Computed values of minimum direct gaps for crystals of space group P3m1

For 9 crystals of space group P3m1, the table gives the minimum direct gaps as calculated with evGW0@r2SCAN in VASP 6.6.1. All structures used here had first been relaxed with PBEsol. The mean atomic mass requires no calculation of the crystal. It follows from the formula alone.

```
crystal	minimum direct gap (eV)	mean atomic mass (u)
ZnHgSeS	1.20	94
HgPtS2	1.81	115
InBN2	1.87	38
HgSnS2	2.04	96
YAl2InN4	2.46	39
Al2GaInN4	2.52	37
ScAl2InN4	2.85	34
ScBN2	3.28	21
AlBN2	7.14	16
```

Of the crystals in the table, AlBN2 has the largest minimum direct gap, 7.14 eV, and ZnHgSeS the smallest minimum direct gap, 1.20 eV. On the whole, a larger minimum direct gap goes with a lower mean atomic mass. Compare HgPtS2 and ZnHgSeS: the first has the larger minimum direct gap, 1.81 eV against 1.20 eV, but its mean atomic mass is higher, 115 u against 94 u. Taking the 3 crystals that contain boron as a group, their mean minimum direct gap is 4.10 eV, against 2.15 eV for all others.